For 13 films that contain phosphorus, we calculated the minimum direct gap and electron affinity with SCAN in VASP, and the results are gathered in the table below. All structures had first been relaxed with r2SCAN, and the calculations were then done on those structures.

```
crystal           crystal structure    film  minimum direct gap (eV)  electron affinity (eV)
AlP(110)                zinc blende   5.8 Å                      0.8                     5.1
Al2BAsP2(100)                  Imm2   9.2 Å                      1.3                     4.6
B3P2N(100)                     Imm2   9.0 Å                      1.7                     4.5
AlIn2As2P(010)                 Imm2   6.2 Å                      1.2                     4.4
Al5AsP4(100)                   Imm2   7.8 Å                      1.8                     4.2
Al5As3P2(100)                 I-4m2   7.9 Å                      2.0                     4.2
B6P(0001)                      R-3m   7.9 Å                      1.6                     4.2
AlGa2As2P(010)                   Cm   7.9 Å                      1.6                     4.1
Al4GaAsP4(11-20)                R3m   3.9 Å                      2.5                     3.7
In3SbAsP(010)                    Cm   4.4 Å                      1.8                     3.6
AlIn2AsP2(010)                   Cm   4.1 Å                      2.2                     3.6
In2AsP(11-20)                   R3m   4.2 Å                      2.0                     3.5
BiPO4(001)                     Cmcm  14.4 Å                      4.2                     3.4
```

Crystals with a larger electron affinity mostly have a smaller minimum direct gap, although this is a tendency rather than a strict rule. An exception appears with Al4GaAsP4(11-20) and In2AsP(11-20). The minimum direct gap of Al4GaAsP4(11-20) is larger (2.5 eV, against 2.0 eV for In2AsP(11-20)), even though Al4GaAsP4(11-20) has the larger electron affinity (3.7 eV, against 3.5 eV). Likewise, Al5AsP4(100) and AlGa2As2P(010) do not follow the tendency. With 4.2 eV, the electron affinity of Al5AsP4(100) is larger than the 4.1 eV of AlGa2As2P(010), but its minimum direct gap of 1.8 eV is larger than the 1.6 eV found for AlGa2As2P(010). The 3 crystals that contain boron have a mean electron affinity of 4.4 eV, while the others have a mean of 4.0 eV.